# Computed density of states near the Fermi level and degree of spin polarisation near the Fermi level for crystals of space group P-3m1

For 12 crystals of space group P-3m1, the density of states near the Fermi level and degree of spin polarisation near the Fermi level were calculated with PBE using FLEUR MaX-R8.1, and the results are given in the following table. These calculations were based on structures that had earlier been relaxed with PBEsol. The column of mean atomic mass followed from the formula alone and was not part of the calculated results.

| crystal | mean atomic mass (u) | DOS within 0.2 eV of the Fermi level (states/eV per atom) | degree of spin polarisation (%) |
|---|---|---|---|
| CrFeSb2 | 87.84 | 0.77 | 53 |
| VMnP2 | 41.96 | 0.71 | 7 |
| MnMoP2 | 53.21 | 0.47 | 1 |
| VCrAs2 | 63.20 | 0.67 | 3 |
| MnHgTe2 | 127.68 | 0.49 | 18 |
| Fe2Pt | 102.26 | 1.07 | 68 |
| Eu2O3 | 70.38 | 1.53 | 100 |
| Nd2O3 | 67.30 | 4.38 | 100 |
| Ti3Ni2 | 52.20 | 1.30 | 15 |
| Dy2O3 | 74.60 | 4.92 | 100 |
| NiPt | 126.89 | 1.87 | 73 |
| Nd2TeO2 | 89.62 | 4.83 | 100 |

- Splitting the table gave a mean degree of spin polarisation near the Fermi level of 100 % for the 4 crystals that contain oxygen and of 30 % for the others.
- Crystals with a higher degree of spin polarisation near the Fermi level tended to have a higher density of states near the Fermi level as well.
- Compared with Ti3Ni2, CrFeSb2 had a higher degree of spin polarisation near the Fermi level, 53 % against 15 %, and yet a lower density of states near the Fermi level, 0.77 states/eV per atom against 1.30 states/eV per atom, contrary to the tendency.